Computed maximum atomic spin moment and gap between filled and empty levels for point defects in crystals that contain oxygen

Each row holds one of 7 point defects in crystals that contain oxygen, together with its maximum atomic spin moment and gap between filled and empty levels. The values come from optB88-vdW calculations run in SIESTA 5.4.2. All structures were first relaxed with r2SCAN, and these relaxed structures were used here.

| crystal | crystal structure | defect | max. spin moment of an atom (μB) | gap between filled and empty levels (eV) |
|---|---|---|---|---|
| K3TaO8 | I-42m | Hf-doped, cell of 48 atoms | 0.117 | 0.00 |
| BPO4 | I-4 | Ge-doped, cell of 30 atoms | 0.346 | 0.24 |
| Cd2SnO4 | Pbam | Sn vacancy, cell of 27 atoms | 0.738 | 0.00 |
| Ba2LaRuO6 | R-3 | N-doped, cell of 30 atoms | 1.863 | 0.03 |
| ZnAl2O4 | spinel | Se-doped, cell of 56 atoms | 0.477 | 0.00 |
| Na2MgC2O6 | R-3 | B-doped, cell of 44 atoms | 0.283 | 0.13 |
| YNbO4 | P2/c | W-doped, cell of 24 atoms | 0.644 | 0.10 |

Sorting the entries by maximum atomic spin moment does not put them in any recognisable order of gap between filled and empty levels.